### Mean nearest-neighbour distance and density of crystals of four elements

Here we list 14 crystals of four elements together with their mean nearest-neighbour distance and density. The values are results of PBE calculations that we run in the unnamed plane-wave code. The mean atomic mass is not a calculated result. It follows from the formula.

```
crystal	structure	mean atomic mass (u)	mean nearest-neighbour distance (Å)	density (g/cm³)
Cr2WMoN4	P2/m	54.98	2.075	9.9
TaCo4Ni3Si4	Pm	58.76	2.339	8.4
LaFe2Ir2As12	C2/m	90.24	2.437	8.3
CsLuAg8Sb4	C2/m	118.42	2.902	8.2
TiNb5C3N3	Cm	49.20	2.175	7.5
Zn2GeSnN4	Pc	47.27	1.968	6.1
ScNb2VB4	Cm	40.62	2.092	6.0
LiTi4CuAg2	P4mm	59.71	2.759	5.9
Ca3TiBi2C	P-6m2	85.44	2.756	5.4
Si2Ge4SnPb	Cm	84.07	2.500	5.3
GaIn3As2P2	Fmm2	78.25	2.503	4.9
LiLaSO	P4/nmm	48.48	2.414	4.5
Al4BiSbAs2	R3m	73.56	2.552	4.5
Cs4CrPtF12	R-3m	55.93	2.212	4.3
```

At the top of the range for mean nearest-neighbour distance stands CsLuAg8Sb4 with 2.902 Å. At the bottom stands Zn2GeSnN4 with 1.968 Å. Most crystals that have a larger mean nearest-neighbour distance also show a higher mean atomic mass.

Compare LiTi4CuAg2 with LaFe2Ir2As12: LiTi4CuAg2 has the larger mean nearest-neighbour distance, 2.759 Å against 2.437 Å, while its mean atomic mass of 59.71 u is lower than the 90.24 u of LaFe2Ir2As12. LaFe2Ir2As12 and LiLaSO show that a similar mean nearest-neighbour distance (2.437 Å and 2.414 Å) can go with clearly different mean atomic masses (90.24 u and 48.48 u).